### Table of net spin moment per atom, degree of spin polarisation near the Fermi level and density of states near the Fermi level for crystals that contain vanadium

For this table I ran the unnamed code with r2SCAN on 9 crystals that contain vanadium and took their net spin moment per atom, degree of spin polarisation near the Fermi level and density of states near the Fermi level from the output. The crystal structures I started from were relaxed with PBE+D3(BJ). I added the mean atomic mass for comparison, but it comes straight from the formula rather than from the calculations.

\begin{tabular}{lrrrrr}
\hline
crystal & structure & mean atomic mass (u) & net moment per atom (μB) & degree of spin polarisation (\%) & DOS within 0.2 eV of the Fermi level (states/eV per atom) \\
\hline
VWTeS3 & P3m1 & 76.4 & 0.15 & 59.96 & 0.266 \\
VWS4 & P-6m2 & 60.5 & 0.16 & 58.13 & 0.141 \\
VMoS4 & P-6m2 & 45.9 & 0.16 & 53.44 & 0.137 \\
HfVS4 & C2/m & 59.6 & 0.17 & 88.88 & 0.327 \\
ZrVS4 & P-6m2 & 45.1 & 0.17 & 28.97 & 0.164 \\
NbVSnS6 & Cm & 50.5 & 0.19 & 31.50 & 0.279 \\
VPtS4 & P2/m & 62.4 & 0.19 & 64.07 & 0.432 \\
ScVI6 & P-31m & 107.2 & 0.25 & 98.08 & 0.699 \\
VSnTe4 & P3m1 & 113.3 & 0.27 & 53.97 & 0.650 \\
\hline
\end{tabular}

I see a general trend: a higher density of states near the Fermi level usually comes with a larger net spin moment per atom. I'd point out VWTeS3 and VWS4 as a counterexample. VWTeS3 has a density of states near the Fermi level of 0.266 states/eV per atom and VWS4 one of 0.141 states/eV per atom, while their net spin moments per atom are 0.15 μB and 0.16 μB, so the net spin moment per atom of VWTeS3 is smaller. VSnTe4 comes out on top in net spin moment per atom at 0.27 μB, while VWTeS3 sits at the bottom with 0.15 μB.